## Calculated elastic constant C44, Debye temperature and Young's modulus across crystals of two elements

The table below lists the elastic constant C44, Debye temperature and Young's modulus of 11 crystals of two elements, all calculated with PET-OMAD-S in UPET.

| crystal | structure | C44 (GPa) | elastic Debye temperature (K) | Young's modulus (GPa) |
|---|---|---|---|---|
| PbCl2 | fluorite | 7 | 157.57 | 30.9 |
| MgHg | CsCl type | 22 | 157.18 | 41.1 |
| LiF | wurtzite | 24 | 481.31 | 55.3 |
| GaAs | zinc blende | 49 | 311.06 | 94.1 |
| CdPt | WC type | 49 | 230.39 | 128.3 |
| MoAs | I4_1md | 66 | 368.84 | 184.0 |
| AlCo | P2_13 | 69 | 521.70 | 201.6 |
| Cr3Sn | Pm-3n | 89 | 478.65 | 259.4 |
| W5Mo4 | P-3m1 | 113 | 353.92 | 287.9 |
| AlMo3 | Pm-3n | 113 | 523.77 | 334.5 |
| SiC7 | P3m1 | 293 | 1678.40 | 736.2 |

Crystals with a higher Young's modulus mostly have a higher elastic constant C44 as well. Between PbCl2, at 30.9 GPa, and SiC7, at 736.2 GPa, lie the Young's moduli of all the other crystals.